The density, mean nearest-neighbour distance and band gap shown in the table for 12 crystals of space group Cm are not measured but computed, using rev-vdW-DF2 as implemented in VASP. The mean atomic mass given in the table is not a result of the calculations but follows directly from the chemical formula.

\begin{tabular}{lrrrr}
\hline
crystal & density (g/cm³) & mean atomic mass (u) & mean nearest-neighbour distance (Å) & band gap (eV) \\
\hline
Tl6SbPO6 & 8.1 & 105 & 2.105 & 0.5 \\
W3TeSe2S3 & 8.6 & 104 & 2.485 & 0.7 \\
HfTiVTe2S4 & 5.5 & 73 & 2.487 & 0.0 \\
AlInSe2 & 4.6 & 75 & 2.492 & 1.1 \\
Ga4Te2SeS & 5.0 & 81 & 2.499 & 0.4 \\
Ga2In2Te2SeS & 5.2 & 92 & 2.559 & 0.2 \\
CrFeBr4 & 4.7 & 71 & 2.572 & 0.0 \\
Mo4Te5Se2S & 7.2 & 101 & 2.593 & 0.4 \\
GeBiSbS4 & 5.3 & 76 & 2.646 & 0.2 \\
W2MoSnTe4Se4 & 7.9 & 117 & 2.654 & 0.0 \\
TiWTe4 & 7.9 & 124 & 2.746 & 0.0 \\
GeSn3Se4 & 5.7 & 93 & 2.754 & 0.0 \\
\hline
\end{tabular}

Of all the crystals in the table, W3TeSe2S3 has the highest density, at 8.6 g/cm³, whereas AlInSe2 has the lowest density, at 4.6 g/cm³. A general trend links the two properties, in that a higher density usually comes with a higher mean atomic mass. HfTiVTe2S4 and Ga4Te2SeS run against this tendency. HfTiVTe2S4 has the higher density (5.5 g/cm³ against 5.0 g/cm³), while its mean atomic mass of 73 u is lower than the 81 u of Ga4Te2SeS. The heavier atoms of Ga4Te2SeS would on their own raise its density, yet Ga4Te2SeS is still less dense than HfTiVTe2S4. This follows entirely from the space its atoms occupy: the volume per atom is 27.05 Å³, while that of HfTiVTe2S4 is 22.30 Å³. As density equals the mean atomic mass divided by the volume per atom, the greater volume outweighs the greater mass. W3TeSe2S3 and TiWTe4 also do not follow the pattern, since W3TeSe2S3 has the higher density of the two, 8.6 g/cm³ to 7.9 g/cm³, while its mean atomic mass of 104 u is lower than the 124 u of TiWTe4. Comparing TiWTe4 with W3TeSe2S3, we find that TiWTe4 is less dense even though its atoms are heavier on average. Its atoms simply take up more room, at 25.85 Å³ against 20.09 Å³, and since density is the mean atomic mass over the volume per atom, this difference in volume outweighs the difference in mass. Among the crystals in the table, 3 contain tungsten. Their mean density is 8.1 g/cm³, whereas the mean for the others is 5.7 g/cm³.